## Calculated mean nearest-neighbour distance and formation energy for crystals that contain selenium

This table collects calculated mean nearest-neighbour distance and formation energy for 12 crystals that contain selenium. The method throughout is r2SCAN+D3(BJ), and the program is GPAW. The mean atomic mass is not a result of the calculations. It follows directly from the chemical formula.

| crystal | mean atomic mass (u) | mean nearest-neighbour distance (Å) | formation energy (eV/atom) |
|---|---|---|---|
| InSbTe2Se (R3m) | 114.15 | 2.91 | -0.329 |
| Zr2TeSe3 (P3m1) | 91.16 | 2.74 | -1.297 |
| HfTiTe2Se2 (P3m1) | 106.58 | 2.68 | -1.158 |
| GeSn2Se6 (C2/m) | 87.10 | 2.63 | -0.342 |
| SnSeS (P3m1) | 76.58 | 2.63 | -0.512 |
| Hf2TeSeS2 (Cm) | 104.61 | 2.61 | -1.571 |
| HfSeS (C2/m) | 96.51 | 2.58 | -1.728 |
| ZnSe (P4/nmm) | 72.18 | 2.50 | -0.636 |
| ZnCdSe2 (P3m1) | 83.93 | 2.49 | -0.750 |
| TiSe3 (P2_1/m) | 71.20 | 2.45 | -0.967 |
| GaSe (R-3m) | 74.35 | 2.44 | -0.685 |
| Ga2SiSe (I-42d) | 61.63 | 2.42 | -0.294 |

Of the crystals listed, InSbTe2Se has the largest mean nearest-neighbour distance, at 2.91 Å, and Ga2SiSe has the smallest mean nearest-neighbour distance, at 2.42 Å. Broadly, the mean atomic mass follows the mean nearest-neighbour distance: a larger mean nearest-neighbour distance mostly goes with a higher mean atomic mass.

Compare SnSeS with HfSeS: the mean nearest-neighbour distance of SnSeS is larger (2.63 Å against 2.58 Å), while its mean atomic mass is lower (76.58 u against 96.51 u). This runs against the tendency. Another case that does not follow the tendency involves Zr2TeSe3 and Hf2TeSeS2. With 2.74 Å, the mean nearest-neighbour distance of Zr2TeSe3 is larger than the 2.61 Å of Hf2TeSeS2, while the mean atomic mass of Zr2TeSe3 is lower, 91.16 u against 104.61 u.